The effective hole mass and effective electron mass tabulated here were calculated for 8 crystals that contain indium. The calculations used r2SCAN+D4 and were run in VASP 6.6.1. Note on method: the structures were relaxed with PBE+D3(BJ) ahead of, and independently of, the calculations reported here. Of the quantities tabulated, only the mean atomic mass is obtained from the formula rather than calculated.

| crystal | hole mass (mₑ) | mean atomic mass (u) | electron mass (mₑ) |
|---|---|---|---|
| In2SeS (P-3m1) | 0.25 | 85 | 0.13 |
| In2SeS (P-6m2) | 0.26 | 85 | 0.14 |
| GaInSe2 (R3m) | 0.21 | 86 | 0.11 |
| AlGa3In4Se4S4 (Pm) | 0.34 | 71 | 0.18 |
| GaIn3Te2Se2 (Cm) | 0.20 | 103 | 0.12 |
| GaIn3Se3S (P3m1) | 0.25 | 85 | 0.13 |
| AlGaIn2Se2S2 (Pm) | 0.36 | 69 | 0.19 |
| InSe (R3m) | 0.19 | 97 | 0.10 |

The effective electron mass ranges from 0.10 mₑ for InSe up to 0.19 mₑ for AlGaIn2Se2S2. Taken as a whole, the table suggests that a larger effective electron mass usually accompanies a larger effective hole mass. One departure from the trend involves GaInSe2 and GaIn3Te2Se2. The effective hole mass is 0.21 mₑ for GaInSe2 and 0.20 mₑ for GaIn3Te2Se2, whereas the effective electron mass is 0.11 mₑ and 0.12 mₑ respectively, so the effective electron mass of GaInSe2 is smaller despite its larger effective hole mass. The 5 crystals that contain sulfur have a mean effective electron mass of 0.15 mₑ, against 0.11 mₑ for the rest.